# Mean nearest-neighbour distance, surface energy and density of states near the Fermi level of films with (110) faces

For 9 films with (110) faces, the mean nearest-neighbour distance, surface energy and density of states near the Fermi level were calculated with r2SCAN+SOC in the unnamed code and are given in the table.

```
crystal,crystal structure,film,mean nearest-neighbour distance (Å),surface energy (J/m²),DOS within 0.2 eV of the Fermi level (states/eV per atom)
TaMoN(110),P4/nmm,8.7 Å,2.149,2.6,0.42
VRu(110),CsCl type,16.8 Å,2.529,2.4,1.33
TaAlCu2(110),P4/mmm,10.1 Å,2.543,2.0,0.56
Mg2TaPt3(110),P4/mmm,8.1 Å,2.707,1.9,0.56
TaVC2(110),P4/mmm,8.6 Å,2.066,1.5,0.54
La2BiTe(110),I4_1/amd,9.2 Å,3.211,0.9,0.60
InAs(110),rock salt,16.0 Å,2.774,0.6,0.53
PbBi(110),P4/mmm,15.0 Å,3.351,0.3,0.56
Ra(110),bcc,17.9 Å,4.510,0.3,1.08
```

Crystals with a higher surface energy tend to have a smaller mean nearest-neighbour distance. The tendency does not hold for VRu(110) and TaVC2(110). Although VRu(110) has a higher surface energy, 2.4 J/m² against 1.5 J/m², its mean nearest-neighbour distance of 2.529 Å is larger than the 2.066 Å of TaVC2(110). Averaged over the 4 crystals that contain tantalum, the surface energy is 2.0 J/m². The remaining crystals average 0.9 J/m².